We start from a table of 6 films with (001) faces. For each one it gives the ionisation energy, electron affinity and band gap, as calculated with vdW-DF-C09 in SIESTA 5.4.2. These calculations start from structures that had already been relaxed with PBEsol.

| crystal | crystal structure | film | ionisation energy (eV) | electron affinity (eV) | band gap (eV) |
|---|---|---|---|---|---|
| Mg2ZnO3(001) | C2/m | 17.0 Å | 5.52 | 3.3 | 2.192 |
| HfO2(001) | Pbca | 10.1 Å | 7.19 | 3.9 | 3.283 |
| SiGeO4(001) | P2_1 | 7.0 Å | 7.96 | 4.9 | 3.057 |
| Si(001) | C2/m | 11.0 Å, H-capped | 5.02 | 4.0 | 1.021 |
| SrZnO2(001) | Pnma | 5.6 Å | 5.16 | 2.6 | 2.571 |
| TiO2(001) | I4_1/amd | 12.0 Å | 6.07 | 4.7 | 1.373 |

If we order the crystals by ionisation energy, the band gap mostly increases along the list as well. A case that runs against it is TiO2(001), whose ionisation energy of 6.07 eV exceeds the 5.16 eV of SrZnO2(001), while its band gap of 1.373 eV is smaller than the value for SrZnO2(001), 2.571 eV.